The table below lists the work function and density of states near the Fermi level of 12 films that contain tantalum, calculated at the PBEsol level with VASP. The geometries used here are those obtained from an earlier relaxation with PBE.

| crystal | crystal structure | film | work function (eV) | DOS within 0.2 eV of the Fermi level (states/eV per atom) |
|---|---|---|---|---|
| TaWSi2Ge2(100) | C2/m | 4.1 Å | 4.5 | 0.9 |
| TaMo(010) | Cmmm | 14.0 Å | 4.7 | 0.8 |
| TaW(010) | Cmmm | 4.6 Å | 4.8 | 1.3 |
| TaW2(10-10) | CdI2 type | 3.9 Å | 4.5 | 1.2 |
| TiTaSi2(010) | Cmmm | 11.4 Å | 4.0 | 0.6 |
| TaIrSi2(100) | Pmn2_1 | 6.2 Å | 4.7 | 0.6 |
| Ta2NbGe6(001) | C222 | 6.8 Å | 4.4 | 1.0 |
| Hf2TaC3(001) | I4/mmm | 20.6 Å | 3.6 | 0.2 |
| TaSi2(0001) | P6_222 | 13.2 Å | 4.3 | 0.7 |
| TaNbN(100) | P4/nmm | 7.9 Å | 3.7 | 0.7 |
| TiTaRu2(110) | P4/mmm | 4.4 Å | 4.4 | 0.8 |
| TaVC2(110) | P4/mmm | 8.7 Å | 3.9 | 0.6 |

For density of states near the Fermi level, the extremes are TaW(010) at 1.3 states/eV per atom and Hf2TaC3(001) at 0.2 states/eV per atom, the former being the highest and the latter the lowest in the table. A larger work function tends to go with a higher density of states near the Fermi level, although not in every case. Compare TaIrSi2(100) with Ta2NbGe6(001): work function 4.7 eV against 4.4 eV, density of states near the Fermi level 0.6 states/eV per atom against 1.0 states/eV per atom. Here the larger work function comes with a lower density of states near the Fermi level, contrary to the tendency. For the 3 entries that contain tungsten, the mean density of states near the Fermi level is 1.1 states/eV per atom. The remaining entries have a mean of 0.7 states/eV per atom.